Table of surface energy, density of states near the Fermi level and work function for films that contain titanium

CP2K calculations with PBEsol gave the surface energy, density of states near the Fermi level and work function of the 11 films that contain titanium tabulated below.

| crystal | crystal structure | film | surface energy (J/m²) | DOS within 0.2 eV of the Fermi level (states/eV per atom) | work function (eV) |
|---|---|---|---|---|---|
| TiTaMo2(010) | Imm2 | 4.4 Å | 2.79 | 1.35 | 4.7 |
| TiTaSi2Ge2(110) | F222 | 4.2 Å | 1.48 | 0.46 | 4.6 |
| ZrTiSi4(010) | Amm2 | 5.4 Å | 2.25 | 0.77 | 4.6 |
| TiTaSi4(001) | P2/c | 6.2 Å | 2.79 | 0.73 | 4.5 |
| TiGa3(100) | I4/mmm | 7.5 Å | 1.69 | 0.71 | 4.4 |
| TiGeSb(100) | P4/nmm | 9.2 Å | 1.41 | 0.73 | 4.4 |
| Ti3Nb(100) | I4/mmm | 3.9 Å | 1.82 | 1.49 | 4.2 |
| HfTiSi2(100) | Pmn2_1 | 5.5 Å | 2.15 | 0.51 | 4.1 |
| ZrTi2WC4(11-20) | R-3m | 4.7 Å | 3.56 | 0.53 | 4.1 |
| HfTiN2(11-20) | P-6m2 | 9.1 Å | 2.99 | 0.58 | 3.8 |
| HfTiAg(100) | I4mm | 4.6 Å | 2.04 | 1.43 | 3.7 |

Across these crystals, work function and surface energy vary without a clear connection. The work function averages 3.9 eV among the 3 crystals that contain hafnium and 4.4 eV among the others. Of these crystals, TiTaMo2(010) has the largest work function, at 4.7 eV, and HfTiAg(100) the smallest work function, at 3.7 eV.